Calculations with PBE in SIESTA supplied the gap between filled and empty levels and maximum atomic spin moment of the 6 phosphorus-doped crystals shown in the table. The crystal structures were relaxed beforehand with PBEsol.

```
crystal    crystal structure                     defect  gap between filled and empty levels (eV)  max. spin moment of an atom (μB)
NaAlH2CO5               Imma  P-doped, cell of 40 atoms                                      0.63                               0.7
MgTiO3                  C2/m  P-doped, cell of 30 atoms                                      0.10                               0.3
NbSi2BiO8              I-4m2  P-doped, cell of 36 atoms                                      0.06                               0.5
LaSc2RuO6                 R3  P-doped, cell of 40 atoms                                      0.02                               0.9
Mg3GaInO6                R3m  P-doped, cell of 33 atoms                                      0.00                               0.6
MgS                   P6_3mc  P-doped, cell of 48 atoms                                      0.00                               0.6
```

In these crystals, the gap between filled and empty levels and the maximum atomic spin moment do not appear to be related in any clear way. Of the entries, 3 contain magnesium. Their gap between filled and empty levels averages 0.03 eV, against 0.24 eV for the others.